**Crystals that contain silicon, with density of states near the Fermi level and density**

For each of 11 crystals that contain silicon, density of states near the Fermi level and density are given. These were obtained with PBE, run in SIESTA.

```
crystal,structure,DOS within 0.2 eV of the Fermi level (states/eV per atom),density (g/cm³)
Ti2NbVSi4,Pmmm,0.62,4.971
Ta2PtWSi4,Pm,0.59,11.630
Ta2Si3C5,R3m,0.27,6.937
InAg6Si,P4/mmm,0.30,9.029
Ni2PtRuSi4,Pm,0.29,8.085
Si3Sn,C2,0.20,3.872
ZrAgSi2,P4/nmm,0.42,6.145
TaSi2,Fddd,0.29,8.872
Nb3MoSi4,Pm,0.60,6.592
CoPtSi2,P2_1,0.41,9.973
TiWSi4,Cmmm,0.38,6.808
```

The density of states near the Fermi level ranges from 0.20 states/eV per atom for Si3Sn to 0.62 states/eV per atom for Ti2NbVSi4. No clear relation between the density and the density of states near the Fermi level is seen in this table.